For 13 crystals of the Cu3Au type, mean nearest-neighbour distance, formation energy and density were computed. The method was LDA, and the program was Quantum ESPRESSO. The table shows the results. Unlike the other values, the mean atomic mass is fixed by the formula.

```
crystal  mean atomic mass (u)  mean nearest-neighbour distance (Å)  formation energy (eV/atom)  density (g/cm³)
SrLa3                     126                                 3.68                        0.13              5.9
HgSb3                     141                                 3.29                        0.24              9.3
AlIn3                      93                                 3.18                        0.11              6.8
Mg3Sb                      49                                 3.12                       −0.20              3.8
Al3In                      49                                 2.95                        0.13              4.5
Ti3Hg                      86                                 2.85                       −0.16              8.7
Ag3Pd                     108                                 2.80                       −0.05             11.5
InPd3                     109                                 2.78                       −0.46             11.9
ScPd3                      91                                 2.76                       −0.90             10.2
TiPd3                      92                                 2.71                       −0.70             10.8
CuIr3                     160                                 2.66                        0.24             20.0
GaRu3                      93                                 2.66                        0.17             11.7
Cu3Ir                      96                                 2.55                        0.12             13.5
```

The mean nearest-neighbour distance is largest for SrLa3 (3.68 Å) and smallest for Cu3Ir (2.55 Å). A larger mean nearest-neighbour distance mostly goes with a lower density.

Compare HgSb3 and Al3In. For HgSb3, the mean nearest-neighbour distance is 3.29 Å, for Al3In it is 2.95 Å. So the mean nearest-neighbour distance of HgSb3 is larger. But the density of HgSb3, 9.3 g/cm³, is higher than that of Al3In, 4.5 g/cm³. SrLa3 and Mg3Sb form a further exception. SrLa3 has the larger mean nearest-neighbour distance (3.68 Å, with 3.12 Å for Mg3Sb). Its density is nevertheless higher (5.9 g/cm³, with 3.8 g/cm³ for Mg3Sb).

Volumes from LDA are usually slightly too small. So the densities are slightly too high.